Density, volume per atom, band gap and elastic constant C13 for a set of crystals of three elements

Table 1 lists the density, volume per atom, band gap and elastic constant C13 of 15 crystals of three elements, calculated at the PBEsol level with Quantum ESPRESSO.

| crystal | density (g/cm³) | volume per atom (Å³) | band gap (eV) | C13 (GPa) |
|---|---|---|---|---|
| SiGeSn2 (P-4m2) | 5.048 | 27.805 | 0.0 | 39.7 |
| TiNbN2 (P4/mmm) | 7.044 | 9.948 | 0.0 | 135.9 |
| In2SbP (P3m1) | 5.322 | 29.826 | 0.0 | 29.3 |
| Al2PN (P3m1) | 2.750 | 14.938 | 0.0 | 68.6 |
| TaCo2Rh (P4/mmm) | 13.354 | 12.488 | 0.0 | 198.7 |
| TaVC2 (P4/mmm) | 10.630 | 9.995 | 0.0 | 119.1 |
| Ga2AsN (P-4m2) | 5.783 | 16.394 | 0.0 | 83.1 |
| MgHgTe2 (P3m1) | 5.848 | 34.081 | 0.2 | 26.0 |
| Zn2TeSe (P3m1) | 5.577 | 25.111 | 0.5 | 32.8 |
| LiTaTe2 (P6_3/mmc) | 8.349 | 22.032 | 0.5 | 36.7 |
| CaP2C (R-3m) | 1.808 | 26.186 | 0.7 | 29.5 |
| CdZnS2 (P-4m2) | 4.606 | 21.806 | 1.4 | 61.0 |
| Mg2TeS (P3m1) | 3.146 | 27.480 | 1.4 | 31.8 |
| GeSnS4 (I-4) | 3.472 | 25.473 | 2.0 | 19.2 |
| Mg2SeS (P-4m2) | 2.731 | 24.270 | 2.7 | 46.6 |

With few exceptions, the elastic constant C13 is lower where the volume per atom is larger. For SiGeSn2 and GeSnS4, the trend does not hold: the volume per atom is 27.805 Å³ for SiGeSn2 and 25.473 Å³ for GeSnS4, whereas the elastic constant C13 is 39.7 GPa and 19.2 GPa, respectively, so the elastic constant C13 of SiGeSn2 is higher. At 198.7 GPa, the elastic constant C13 of TaCo2Rh is the highest in the table. That of GeSnS4, 19.2 GPa, is the lowest. For the 3 entries that contain tantalum, the mean elastic constant C13 is 118.2 GPa, against 50.3 GPa for the others.